# Crystals of space group R3m: minimum direct gaps

For 15 crystals of space group R3m we calculated the minimum direct gaps with LDA in FLEUR. The values are set out in the following table. All structures were first relaxed at the r2SCAN level. Mean atomic masses are taken from the formulae rather than from the calculations.

| crystal | mean atomic mass (u) | minimum direct gap (eV) |
|---|---|---|
| Sc3AlInN5 | 34.67 | 1.511 |
| SrSbH | 70.13 | 1.414 |
| BaPH | 56.44 | 1.075 |
| AlBiO3 | 56.79 | 2.938 |
| AlInAsP | 61.92 | 0.997 |
| GaBAs2 | 57.59 | 0.347 |
| HfSiC2 | 57.65 | 1.194 |
| Si3Ge | 39.22 | 1.014 |
| ZnAlPSe | 50.58 | 1.821 |
| Sn4Se3S5 | 72.67 | 0.544 |
| BaSbH | 86.70 | 0.972 |
| AlCdAsSe | 73.32 | 0.830 |
| Al3Ga2As3P2 | 50.71 | 1.159 |
| ScAlN2 | 24.99 | 3.035 |
| InAlSb2 | 96.33 | 0.174 |

Of the crystals listed, ScAlN2 has the largest minimum direct gap (3.035 eV) and InAlSb2 the smallest (0.174 eV). The data suggest that the minimum direct gap is generally smaller for crystals with a higher mean atomic mass.

This does not hold for every pair. SrSbH has the higher mean atomic mass (70.13 u against 39.22 u for Si3Ge), yet its minimum direct gap is larger: 1.414 eV against 1.014 eV. BaSbH and GaBAs2 are a further exception: BaSbH has the higher mean atomic mass (86.70 u against 57.59 u), yet its minimum direct gap, at 0.972 eV, is larger than that of GaBAs2 at 0.347 eV. AlBiO3 and HfSiC2 have nearly the same mean atomic mass (56.79 u and 57.65 u) but clearly different minimum direct gaps (2.938 eV and 1.194 eV).